6 crystals of space group P4/mmm, elastic constant C13 and volume per atom. All values calculated with r2SCAN in VASP 6.6.1. Not all of these crystals are known to be makeable. Calculations of this kind cannot show this, and some exist only on paper.

```
crystal	C13 (GPa)	volume per atom (Å³)
NbWC2	164	10.873
KLaTi2O6	127	11.961
Sr2Ti2O5	75	13.086
HgCdTe2	34	28.249
Ba6SiGeO2	22	30.919
CsMg4As2P	11	26.293
```

The volume per atom of Ba6SiGeO2, 30.919 Å³, is the largest in the table. That of NbWC2, 10.873 Å³, is the smallest. In most cases, the higher the elastic constant C13, the smaller the volume per atom. Against the tendency: elastic constant C13 34 GPa for HgCdTe2 and 11 GPa for CsMg4As2P, volume per atom 28.249 Å³ and 26.293 Å³. The volume per atom of HgCdTe2 is thus larger despite its higher elastic constant C13.